# Computed values for crystals that contain titanium: volume per atom and net spin moment per atom

Listed here are 14 crystals that contain titanium with their volume per atom and net spin moment per atom, all calculated with r2SCAN using the unnamed code.

```
crystal,volume per atom (Å³),net moment per atom (μB)
TiMnO3 (R3c),10.685,1.00
TiFeO3 (R-3),10.263,0.80
TiAg3 (P6_3/mmc),17.280,0.41
TiNiO3 (R-3),10.002,0.40
TiTa2CrO8 (Imm2),11.076,0.33
TiSi2GeSn2C2 (P3m1),18.662,0.30
TiAlCu2 (P4/mmm),13.665,0.24
TiGa2 (P6/mmm),15.539,0.19
TiVO4 (Cmmm),10.121,0.17
Sr3Ti2RuO9 (P4/mmm),12.001,0.13
TiCu7 (Fm-3m),12.210,0.12
TiAl2BiO6 (R32),10.079,0.10
Hf2TiNbO8 (C2/m),11.983,0.08
TiZnCu2Se2S2 (Ama2),20.333,0.03
```

There is no evident connection here between volume per atom and net spin moment per atom. The largest net spin moment per atom in the table belongs to TiMnO3, at 1.00 μB, and the smallest to TiZnCu2Se2S2, at 0.03 μB. A nearly identical volume per atom need not mean a similar net spin moment per atom, as TiFeO3 (10.263 Å³, 0.80 μB) and TiVO4 (10.121 Å³, 0.17 μB) show.